**Crystals of three elements: shear modulus and transverse speed of sound**

Below are the shear modulus and transverse speed of sound of 12 crystals of three elements. All values come from GFN1-xTB calculations run in tblite.

| crystal | structure | shear modulus (GPa) | transverse speed of sound (km/s) |
|---|---|---|---|
| B2PN | P-4m2 | 191 | 7.8 |
| B2PN | Amm2 | 77 | 5.4 |
| Ti5C2N3 | R-3m | 115 | 4.6 |
| InB3P4 | I-42m | 62 | 4.1 |
| HfV3C4 | C2/m | 106 | 3.5 |
| Al4SbP3 | P-43m | 31 | 3.2 |
| Co3RhSi4 | R3 | 65 | 3.1 |
| Al8As5P3 | Pm | 31 | 3.1 |
| Si2Ge7Sn | Imm2 | 34 | 2.7 |
| Ga4SbAs3 | P6_3mc | 27 | 2.3 |
| AlGa3O6 | R3 | 24 | 2.1 |
| In2AsP | Pmm2 | 18 | 1.9 |

Of all the crystals listed, B2PN (P-4m2) has the highest shear modulus at 191 GPa, while In2AsP has the lowest at 18 GPa. There is a tendency for a higher transverse speed of sound to come with a higher shear modulus, with some exceptions. The trend does not hold for Al4SbP3 and Co3RhSi4. The transverse speed of sound is 3.2 km/s for Al4SbP3 and 3.1 km/s for Co3RhSi4, while the shear modulus is 31 GPa for Al4SbP3, which is lower than the 65 GPa of Co3RhSi4. On average, the shear modulus is 128 GPa for the 3 crystals that contain nitrogen and 44 GPa for all others.